We calculated the band gap and effective electron mass of 7 crystals of space group Amm2 that contain oxygen with PBEsol. The calculations were run in VASP. The results are in the table.

```
crystal     band gap (eV)  electron mass (mₑ)
SrTi2SnO6             1.6                0.77
ZnSnO3                0.3                0.22
TlSn2SbO6             0.9                0.43
Na3TaNb2O9            2.0                0.45
Hf2InTlO6             2.6                0.72
Zr3GeO8               2.6                0.74
KHf2BiO6              3.5                1.07
```

In most cases, a larger band gap goes with a larger effective electron mass. There may be exceptions. Hf2InTlO6 does not fit the trend when compared with SrTi2SnO6. It has the larger band gap of the two (2.6 eV and 1.6 eV). However, its effective electron mass is smaller (0.72 mₑ and 0.77 mₑ). The largest band gap belongs to KHf2BiO6, with 3.5 eV. The smallest band gap belongs to ZnSnO3, with 0.3 eV. Calculated band gaps with PBEsol usually come out smaller than measured ones. We cannot tell from these calculations whether every crystal here can be made. Some are only on paper.